# Table of formation energy and volume per atom for crystals of space group Pm

Listed below are 14 crystals of space group Pm with their formation energy and volume per atom, as obtained from rev-vdW-DF2 calculations in VASP.

```
crystal,formation energy (eV/atom),volume per atom (Å³)
Al3B5N8,-1.0045,10.66
WMo3S8,-0.8450,18.16
MoSn3S8,-0.5221,22.17
W4Te7Se,-0.1054,24.89
Bi2Sb6SeS11,-0.3756,25.00
NbFeTe4,-0.2667,24.49
NbW3Se8,-0.5346,21.09
NbW3Se7S,-0.5656,20.75
Ge3SnTeSeS2,-0.3043,24.52
Sn4Te2Se3SO2,-0.5021,26.07
Ge3PbTeSe2S,-0.2812,25.40
VMoSn2Se8,-0.4372,23.29
Zr2Sn2Se3S5,-0.9528,24.18
GeBiSbTe4,-0.1410,31.90
```

Crystals with a higher formation energy tend to have a larger volume per atom. Against the trend, NbFeTe4, although its formation energy (-0.2667 eV/atom) is higher than that of Sn4Te2Se3SO2 (-0.5021 eV/atom), has a volume per atom of 24.49 Å³, which is smaller than the 26.07 Å³ of Sn4Te2Se3SO2. Splitting the table into the 6 crystals that contain tellurium and the rest gives a mean formation energy of -0.2668 eV/atom for the first group and -0.6547 eV/atom for the second. Of all entries, W4Te7Se has the highest formation energy, -0.1054 eV/atom, and Al3B5N8 the lowest formation energy, -1.0045 eV/atom.

The calculations say nothing about whether all of these crystals can be prepared. Some are purely hypothetical.